For 9 point defects in crystals that contain tellurium we calculated the distance to the site's neighbours, change in volume per atom and maximum gap near the Fermi level with r2SCAN, running VASP, and the results are summarised below.

```
crystal    crystal structure                      defect  mean distance to neighbours (Å)  change in volume (%)  max. gap near the Fermi level (eV)
Y2TeO2                I4/mmm                      25% Pb                            2.410                   8.1                                 1.5
Cd2TeSe               Pmn2_1                       25% I                            3.085                   3.5                                 0.9
Zn2TeSe                  R3m  In-doped, cell of 28 atoms                            2.756                   3.1                                 1.0
Pb4TeSe2S               Pmmm  Br-doped, cell of 32 atoms                            3.230                   1.5                                 0.4
HgTe             zinc blende  As-doped, cell of 32 atoms                            2.830                   0.7                                 0.3
BeTe             zinc blende  Bi-doped, cell of 32 atoms                            2.485                   0.2                                 2.0
Pb4Te3Se              P4/mmm                    16.7% Sb                            3.234                  -1.0                                 0.3
VAg3Te4                P-43m                      25% Bi                            2.768                  -1.1                                 0.5
CdTe             zinc blende   S-doped, cell of 32 atoms                            2.595                  -1.9                                 1.1
```

The largest distance to the site's neighbours belongs to Pb4Te3Se with 16.7% Sb (3.234 Å), the smallest distance to the site's neighbours to Y2TeO2 with 25% Pb (2.410 Å). The distance to the site's neighbours generally runs against the maximum gap near the Fermi level: where one is larger, the other is usually smaller. Compare Br-doped Pb4TeSe2S and As-doped HgTe: 0.4 eV against 0.3 eV for the maximum gap near the Fermi level, but 3.230 Å against 2.830 Å for the distance to the site's neighbours, so the distance to the site's neighbours of Br-doped Pb4TeSe2S is larger despite its larger maximum gap near the Fermi level.